The following table gathers 13 crystals that contain chlorine, together with their minimum direct gaps as calculated at the HSE06@PBE level in GPAW. The structures entering these calculations come from an earlier relaxation with r2SCAN+D3(BJ). The mean atomic mass is included for comparison. It follows from the formula rather than from any calculation.

\begin{tabular}{lrr}
\hline
crystal & mean atomic mass (u) & minimum direct gap (eV) \\
\hline
BeCl2 (CdI2 type) & 26.6 & 7.7 \\
MgCl2 (CdI2 type) & 31.7 & 6.9 \\
HCl (I4mm) & 18.2 & 6.7 \\
AsCl3 (P2\_12\_12\_1) & 45.3 & 5.3 \\
PCl3 (P6\_3) & 34.3 & 5.2 \\
HgCl2 (Cmc2\_1) & 90.5 & 4.2 \\
Hg3Bi2S2Cl8 (C2/m) & 91.2 & 4.1 \\
SnCl4 (P2/c) & 52.1 & 3.8 \\
S3Cl2 (P2\_1/c) & 33.4 & 2.8 \\
AgBiCl2O (Cmcm) & 80.7 & 2.7 \\
AuCl3 (P2\_1/c) & 75.8 & 2.6 \\
SbI3Cl8 (P-1) & 65.5 & 2.1 \\
Te3Cl2 (P2\_1/c) & 90.7 & 1.9 \\
\hline
\end{tabular}

The minimum direct gap is largest for BeCl2, at 7.7 eV, and smallest for Te3Cl2, at 1.9 eV. There is a general tendency in the table for the mean atomic mass to decrease as the minimum direct gap increases. You can see an exception in Hg3Bi2S2Cl8 and SbI3Cl8: Hg3Bi2S2Cl8 has the larger minimum direct gap of the two, 4.1 eV compared with 2.1 eV, and still its mean atomic mass (91.2 u) is higher than that of SbI3Cl8 (65.5 u).